The maximum zone-centre phonon frequency without LO shift, minimum optical phonon frequency and mean nearest-neighbour distance of 9 crystals that contain zirconium are given below. These values come from calculations with PET-OMat-S in UPET.

\begin{tabular}{lrrr}
\hline
crystal & max. phonon at Γ, no LO shift (cm⁻¹) & min. optical phonon at Γ (cm⁻¹) & mean nearest-neighbour distance (Å) \\
\hline
ZrNbN2 (P4/mmm) & 468.18 & 47 & 2.26 \\
ZrAl2Sn (Pmm2) & 256.10 & 72 & 2.94 \\
ZrTa2W2C5 (Imm2) & 632.97 & -28 & 2.21 \\
ZrW2N3 (I4/mmm) & 610.48 & -69 & 2.16 \\
ZrV4N5 (I4/mmm) & 660.95 & -48 & 2.02 \\
ZrTiIrMo (F-43m) & 238.20 & 157 & 2.79 \\
ZrV2 (cubic Laves) & 248.60 & 101 & 2.75 \\
Ca2ZrPbO6 (P4/mmm) & 776.33 & -230 & 2.25 \\
CaZrSi2As2 (Imm2) & 324.80 & -58 & 2.62 \\
\hline
\end{tabular}

The maximum zone-centre phonon frequency without LO shift and the minimum optical phonon frequency are roughly opposed here. A higher maximum zone-centre phonon frequency without LO shift generally comes with a lower minimum optical phonon frequency. An exception to the trend: ZrTa2W2C5 has a higher maximum zone-centre phonon frequency without LO shift than CaZrSi2As2 (632.97 cm⁻¹ against 324.80 cm⁻¹), but a higher minimum optical phonon frequency (−28 cm⁻¹ against −58 cm⁻¹). The highest minimum optical phonon frequency in the table belongs to ZrTiIrMo, at 157 cm⁻¹. The lowest belongs to Ca2ZrPbO6, at −230 cm⁻¹. Look at the signs of the phonon frequencies in the table. A negative value marks an imaginary frequency. Such a frequency tells us that this form of the structure is not stable.